## Calculated transverse speed of sound, elastic constant C44, volume per atom and density of crystals of space group P4/nmm

The table gives transverse speed of sound, elastic constant C44, volume per atom and density for 9 crystals of space group P4/nmm, calculated with PBEsol in VASP.

| crystal | transverse speed of sound (km/s) | C44 (GPa) | volume per atom (Å³) | density (g/cm³) |
|---|---|---|---|---|
| ZrSiS | 4.4 | 90.07 | 16.6 | 5.05 |
| ZrAl2Cu | 3.5 | 59.07 | 16.3 | 5.31 |
| ZrSiSe | 3.7 | 88.94 | 18.0 | 6.10 |
| Cr4AlGa | 3.9 | 98.00 | 12.1 | 6.95 |
| KNaSe | 2.1 | 9.96 | 31.0 | 2.52 |
| BaSrF4 | 2.5 | 28.17 | 17.6 | 4.74 |
| PbHCl | 1.7 | 24.36 | 18.5 | 7.28 |
| BaMgSi | 2.6 | 19.13 | 27.2 | 3.86 |
| ZrSiO | 4.6 | 103.03 | 13.0 | 5.75 |

The lowest elastic constant C44 is that of KNaSe, 9.96 GPa. The highest is that of ZrSiO, 103.03 GPa. The tendency is for the transverse speed of sound to be higher in crystals whose elastic constant C44 is higher. One exception: Cr4AlGa has a higher elastic constant C44 than ZrSiS, 98.00 GPa against 90.07 GPa, but a lower transverse speed of sound, 3.9 km/s against 4.4 km/s. ZrSiO 103.03 GPa, ZrSiS 90.07 GPa, ZrSiSe 88.94 GPa: with one element going down the group, the elastic constant C44 decreases each time. Taking the 4 crystals that contain zirconium, the elastic constant C44 averages 85.28 GPa, against 35.92 GPa for the remainder.